## Electron affinity, ionisation energy and minimum direct gap of films that contain gallium

The table below lists electron affinity, ionisation energy and minimum direct gap for 12 films that contain gallium. All values were calculated with HSE06@PBE in GPAW. Before these calculations, the structures were relaxed with PBEsol.

| crystal | crystal structure | film | electron affinity (eV) | ionisation energy (eV) | minimum direct gap (eV) |
|---|---|---|---|---|---|
| Ga3AsP2(100) | Imm2 | 5.8 Å | 4.7 | 5.660 | 1.49 |
| GaInN2(010) | Cm | 8.4 Å | 4.5 | 6.200 | 1.73 |
| GaAlSb2(11-20) | P3m1 | 8.7 Å | 3.7 | 5.175 | 1.79 |
| GaInS3(11-20) | R3c | 9.5 Å | 5.2 | 7.144 | 1.92 |
| Ga5SbAs4(010) | Cm | 4.1 Å | 3.4 | 5.480 | 2.23 |
| AlGa2P3(100) | Imm2 | 7.7 Å | 4.0 | 5.968 | 2.25 |
| GaP(110) | zinc blende | 11.6 Å | 4.0 | 5.749 | 2.44 |
| GaIn2P3(11-20) | P3m1 | 4.1 Å | 3.4 | 5.874 | 2.71 |
| GaInP2(110) | I-42d | 4.0 Å | 3.4 | 5.920 | 2.73 |
| Al2GaInP4(010) | Cm | 3.9 Å | 3.5 | 6.228 | 2.94 |
| Al5GaN6(10-10) | P31m | 9.4 Å | 2.7 | 6.767 | 4.11 |
| AlGaO3(110) | C2/m | 5.8 Å | 3.6 | 8.408 | 4.90 |

The minimum direct gap ranges from 1.49 eV for Ga3AsP2(100) to 4.90 eV for AlGaO3(110). Crystals with a larger minimum direct gap mostly have a smaller electron affinity. It is a tendency, not a strict rule. Compare AlGaO3(110) with Ga5SbAs4(010). AlGaO3(110) has the larger minimum direct gap of the two, 4.90 eV against 2.23 eV. Its electron affinity is still larger, 3.6 eV against 3.4 eV.